## Sheets that contain tellurium, calculated mean nearest-neighbour distance, layer spacing, energy above the bulk and maximum atomic spin moment

For 7 sheets that contain tellurium, the table gives the mean nearest-neighbour distance, layer spacing, energy above the bulk and maximum atomic spin moment, as calculated with LDA in CP2K.

```
crystal          form  mean nearest-neighbour distance (Å)  layer spacing (Å)  energy above the bulk (J/m²)  max. spin moment of an atom (μB)
MnBi2Te2S2   2 layers                                2.776              12.66                          0.44                              4.56
MnBi2Te2Se2  2 layers                                2.835              12.79                          0.29                              4.53
CrGeTe3      2 layers                                2.565               6.67                          0.21                              3.42
MnBi2Te4     2 layers                                2.948              13.44                          0.26                              4.57
MnFeTe2      2 layers                                2.541               6.48                          0.36                              2.44
MnBiSbTe4    2 layers                                2.927              13.37                          0.27                              4.54
CrTe2        3 layers                                2.649               6.03                          0.46                              3.00
```

Crystals with a larger maximum atomic spin moment mostly have a larger layer spacing as well. This does not hold for MnBi2Te2S2 and MnBi2Te2Se2. The maximum atomic spin moment of MnBi2Te2S2, 4.56 μB, exceeds the 4.53 μB of MnBi2Te2Se2, but the layer spacing of MnBi2Te2S2 is smaller: 12.66 Å against 12.79 Å.